The table lists the Young's modulus, mean nearest-neighbour distance and bulk modulus of 8 crystals of four elements. All values were calculated with MACE-MPA-0 in MACE.

```
crystal             Young's modulus (GPa)  mean nearest-neighbour distance (Å)  bulk modulus (GPa)
CdCu2GeO4 (P-3m1)                      74                                1.907                  99
Hf2NbVO8 (Cmm2)                       220                                2.029                 190
Ti2GeSnO6 (P4/mmm)                    183                                2.114                 169
Sc4AlInN6 (Cmmm)                      326                                2.179                 196
Ba3Nb2SnO9 (P-3m1)                    100                                2.210                  87
CoPtW2P2 (Pmn2_1)                     108                                2.256                 251
Zn3Si2GeP6 (C2)                        98                                2.318                  82
Ga8SbAsP6 (Cm)                        100                                2.402                  74
```

At the top of the range in Young's modulus stands Sc4AlInN6, with 326 GPa. At the bottom stands CdCu2GeO4, with 74 GPa. When the crystals are compared, a higher bulk modulus is usually matched by a higher Young's modulus. One exception is CdCu2GeO4 compared with Ga8SbAsP6: CdCu2GeO4 has the higher bulk modulus of the two (99 GPa against 74 GPa), yet its Young's modulus is lower (74 GPa against 100 GPa). If only the 3 crystals that contain phosphorus are taken, the mean Young's modulus is 102 GPa. For the others, the mean is 181 GPa.